PET-OMat-S calculations in UPET 0.3.1 give the density, minimum optical phonon frequency, maximum zone-centre phonon frequency without LO shift and volume per atom shown below for 10 crystals that contain copper.

<table>
<tr><th>crystal</th><th>structure</th><th>density (g/cm³)</th><th>min. optical phonon at Γ (cm⁻¹)</th><th>max. phonon at Γ, no LO shift (cm⁻¹)</th><th>volume per atom (Å³)</th></tr>
<tr><td>MgCuMo2O8</td><td>P2</td><td>5.1</td><td>102</td><td>795</td><td>11.16</td></tr>
<tr><td>Cu5AgPtRu</td><td>Pmm2</td><td>11.2</td><td>19</td><td>236</td><td>13.38</td></tr>
<tr><td>Al2CuRu</td><td>Amm2</td><td>6.7</td><td>96</td><td>382</td><td>13.45</td></tr>
<tr><td>Ti3Ga2Cu3B</td><td>Amm2</td><td>6.5</td><td>55</td><td>495</td><td>13.75</td></tr>
<tr><td>CuPt</td><td>P4/mmm</td><td>15.5</td><td>156</td><td>220</td><td>13.82</td></tr>
<tr><td>Ni4CuAgSn2</td><td>R3m</td><td>9.4</td><td>39</td><td>214</td><td>14.20</td></tr>
<tr><td>Cu6TeC</td><td>P-6m2</td><td>7.5</td><td>-292</td><td>733</td><td>14.37</td></tr>
<tr><td>AlCu5AgSn</td><td>R3m</td><td>8.2</td><td>52</td><td>304</td><td>14.49</td></tr>
<tr><td>Mn6CuPt5</td><td>Pmmm</td><td>12.8</td><td>48</td><td>249</td><td>14.77</td></tr>
<tr><td>NaLi2CuMoSe4</td><td>P-42m</td><td>3.8</td><td>65</td><td>344</td><td>25.00</td></tr>
</table>

A higher maximum zone-centre phonon frequency without LO shift mostly goes with a lower density. This does not hold for Cu6TeC and NaLi2CuMoSe4. Although Cu6TeC has the higher maximum zone-centre phonon frequency without LO shift (733 cm⁻¹ against 344 cm⁻¹), its density of 7.5 g/cm³ is higher than the 3.8 g/cm³ of NaLi2CuMoSe4. Compared with Ni4CuAgSn2, Mn6CuPt5 too has a higher maximum zone-centre phonon frequency without LO shift (249 cm⁻¹ to 214 cm⁻¹) and yet a higher density (12.8 g/cm³ to 9.4 g/cm³). Values of density run from 3.8 g/cm³ (NaLi2CuMoSe4) up to 15.5 g/cm³ (CuPt). For the 3 entries that contain platinum, the mean density comes to 13.2 g/cm³, compared with 6.7 g/cm³ for the rest.

Frequencies listed as negative are imaginary. Their presence means the structure is not stable in this form.